## Results for crystals that contain manganese: maximum atomic spin moment and band gap on the k-point mesh

Using VASP 6.6.1 at the r2SCAN level, we calculated the maximum atomic spin moment and band gap on the k-point mesh of 10 crystals that contain manganese. The values are listed below. The crystal structures had been relaxed with PBE+U before these calculations were carried out. Gaps under 0.1 eV are given as zero. The mean atomic mass needs no calculation, since it follows from the formula alone.

```
crystal      structure  mean atomic mass (u)  max. spin moment of an atom (μB)  gap on the k-point mesh (eV)
Na3TaMn2O6        Fddd                    38                               4.5                           2.7
Na2MnSi2O6        Fdd2                    23                               4.5                           2.6
Li2MnRhF7         Ima2                    28                               4.6                           1.6
Mn2Si2Pb2O9     C222_1                    48                               3.7                           0.8
Rb2Mn2Ag4O5     P2_1/c                    61                               4.4                           0.7
Ba3Mn2WO9     P6_3/mmc                    57                               3.8                           0.0
Mn4Ir2O9         P-3c1                    50                               4.2                           0.0
SrMn4Cu3O12       Im-3                    34                               3.4                           0.0
Li4MnNi3O8        R-3m                    24                               2.9                           0.0
MnFe4CoO8        F-43m                    33                               4.3                           0.0
```

There is a general tendency for the maximum atomic spin moment to rise with the band gap on the k-point mesh: a larger band gap on the k-point mesh mostly goes with a larger maximum atomic spin moment. Mn2Si2Pb2O9 and MnFe4CoO8 go against this tendency. The band gap on the k-point mesh is larger for Mn2Si2Pb2O9 (0.8 eV) than for MnFe4CoO8 (0.0 eV), whereas the maximum atomic spin moment of Mn2Si2Pb2O9, 3.7 μB, is smaller than that of MnFe4CoO8, 4.3 μB.